Maximum shift of a host atom, density of states near the Fermi level and defect formation energy for point defects in crystals that contain gold

For 11 point defects in crystals that contain gold, unnamed-code calculations at the PBE level give the maximum shift of a host atom, density of states near the Fermi level and defect formation energy shown below.

| crystal | crystal structure | defect | max. shift of a host atom (Å) | DOS within 0.4 eV of the Fermi level (states/eV per atom) | defect formation energy (eV) |
|---|---|---|---|---|---|
| CuAu6 | R-3m | Au interstitial, cell of 29 atoms | 1.93 | 0.289 | 2.185 |
| La2Au5Pd5 | P-3m1 | La vacancy, cell of 35 atoms | 0.59 | 0.439 | 4.280 |
| Au3Pd | Cu3Au type | Au interstitial, cell of 33 atoms | 0.50 | 0.355 | 4.009 |
| Ga8AuSb | C2 | Sb-on-Ga antisite (7-fold site), cell of 30 atoms | 0.41 | 0.402 | 0.256 |
| TiZn2Ni2Au | P4mm | B interstitial, cell of 25 atoms | 0.37 | 0.624 | 0.308 |
| Cd3Ni3Au2 | Pmmm | Cd vacancy (next to 4 Au, 4 Cd and 4 Ni), cell of 31 atoms | 0.21 | 0.669 | 0.574 |
| AuPdSn8 | C222 | Sn vacancy (site 1 of 2), cell of 29 atoms | 0.20 | 0.448 | 0.692 |
| MnAu2 | I4/mmm | Au vacancy, cell of 26 atoms | 0.15 | 0.391 | 0.917 |
| NaAu2 | I4_1/amd | Au vacancy, −0.5% biaxial strain in the (001) plane, cell of 23 atoms | 0.11 | 0.272 | 0.373 |
| AgAu7 | Fm-3m | Au vacancy (next to 2 Ag and 10 Au), cell of 31 atoms | 0.07 | 0.281 | 0.470 |
| Zr3Au | Pm-3n | Au vacancy, cell of 31 atoms | 0.04 | 1.088 | 2.653 |

No clear link between density of states near the Fermi level and defect formation energy appears here. Density of states near the Fermi level ranges from 0.272 states/eV per atom for the Au vacancy in NaAu2 to 1.088 states/eV per atom for the Au vacancy in Zr3Au.

The defects are neutral. Their energies are for atoms exchanged with the pure elements.